Electron affinity, minimum direct gap and ionisation energy of films that contain rubidium

Calculated electron affinity, minimum direct gap and ionisation energy for 6 films that contain rubidium. Method SCAN, program VASP. Relaxation was done separately, with PBEsol.

\begin{tabular}{lrrrrr}
\hline
crystal & crystal structure & film & electron affinity (eV) & minimum direct gap (eV) & ionisation energy (eV) \\
\hline
Rb2PdCl6(111) & Fm-3m & 11.4 Å & 5.370 & 1.7 & 7.0 \\
Rb2S(010) & Pnma & 7.6 Å & 1.085 & 1.8 & 2.9 \\
RbNaLi2O2(100) & Pmn2\_1 & 3.4 Å & 1.065 & 1.9 & 2.9 \\
RbLiSe(100) & P4/nmm & 20.5 Å & 1.399 & 2.8 & 4.1 \\
RbGeCl3(100) & P2\_1/m & 21.9 Å & 2.014 & 4.1 & 6.1 \\
RbBr(001) & rock salt & 6.8 Å & 1.094 & 5.0 & 6.1 \\
\hline
\end{tabular}

Crystals with a higher ionisation energy mostly have a larger electron affinity as well. RbBr(001) vs RbLiSe(100): the ionisation energy of RbBr(001) is higher (6.1 eV vs 4.1 eV), its electron affinity smaller (1.094 eV vs 1.399 eV). Contrary to the trend. Range of electron affinity: from 1.065 eV for RbNaLi2O2(100) to 5.370 eV for Rb2PdCl6(111).